# Point defects in crystals that contain tin and their maximum shift of a host atom and defect formation energy

Listed here are 13 point defects in crystals that contain tin together with their maximum shift of a host atom and defect formation energy. The calculations used PBE as implemented in the unnamed code.

```
crystal,crystal structure,defect,max. shift of a host atom (Å),defect formation energy (eV)
Si2GeSn,P-4m2,"Li interstitial, cell of 33 atoms",0.046,0.1
Rb2SnO2,P2_12_12_1,"Rb vacancy (4-fold site), cell of 39 atoms",0.531,2.2
La4InGe4Sn,P4/m,"Sn-on-Ge antisite, cell of 30 atoms",0.094,0.4
Si7Ge4Sn,Cm,"Si vacancy (site 3 of 7), cell of 23 atoms",0.742,2.0
ZrSnC2,P3m1,"Sn vacancy (site 3 of 4), cell of 47 atoms",2.007,4.9
AlCu3Ag3Sn,Pm,"Al-on-Cu antisite (site 3 of 3), cell of 32 atoms",0.202,-0.1
HgSnCO,R3m,"Hg vacancy, cell of 63 atoms",0.282,2.1
Ag6SnSb,Pmm2,"Sb-on-Ag antisite (site 3 of 4), cell of 32 atoms",0.221,0.9
TiPtSn,half-Heusler,"Pt vacancy, cell of 23 atoms",0.186,3.5
Cu3AuSn4,P2/m,"Au vacancy, cell of 31 atoms",0.174,0.9
Si2Ge5Sn,P3m1,"Si-on-Ge antisite (site 5 of 5), cell of 32 atoms",0.046,0.1
Si7Ge6Sn,R3m,"H interstitial, cell of 43 atoms",0.534,1.5
Sn2SeS3,–,"S vacancy, sheet, cell of 35 atoms",0.584,1.4
```

As a rule, the entries with a larger maximum shift of a host atom are also those with a higher defect formation energy. Compare the S vacancy in Sn2SeS3 with the Pt vacancy in TiPtSn. The S vacancy in Sn2SeS3 has the larger maximum shift of a host atom, 0.584 Å against 0.186 Å, and still its defect formation energy of 1.4 eV is lower than the 3.5 eV of the Pt vacancy in TiPtSn.

All defects are neutral. Their energies refer to atoms exchanged with the pure elements.